**Calculated Fermi velocity and maximum atomic spin moment of crystals of two elements**

We calculated the Fermi velocity and maximum atomic spin moment of 10 crystals of two elements with PBE, using CP2K, and collected the results in the table below. For the structures, we relied on a prior relaxation with PBEsol. The mean atomic mass needs no calculation of this kind, since the formula fixes it.

| crystal | structure | mean atomic mass (u) | mean Fermi velocity (×10⁵ m/s) | max. spin moment of an atom (μB) |
|---|---|---|---|---|
| FeNi | C2/m | 57 | 2.88 | 2.68 |
| FeCo3 | Cmmm | 58 | 3.17 | 2.35 |
| MnSe | NiAs type | 67 | 4.32 | 4.23 |
| Ti3Sn | Fm-3m | 66 | 2.22 | 1.25 |
| AlCo | P4/nmm | 43 | 3.27 | 1.21 |
| CoRu3 | P-6m2 | 91 | 4.88 | 1.32 |
| CrNi3 | Fm-3m | 57 | 1.52 | 0.00 |
| ZnCo | WC type | 62 | 2.86 | 1.40 |
| MnAu2 | I4/mmm | 150 | 8.59 | 4.29 |
| CoSi | Pmmn | 44 | 2.86 | 0.40 |

There is a tendency for a higher Fermi velocity to come with a larger maximum atomic spin moment, with some exceptions. The trend does not hold for AlCo and ZnCo. The Fermi velocity is 3.27 ×10⁵ m/s for AlCo and 2.86 ×10⁵ m/s for ZnCo, while the maximum atomic spin moment is 1.21 μB for AlCo, which is smaller than the 1.40 μB of ZnCo.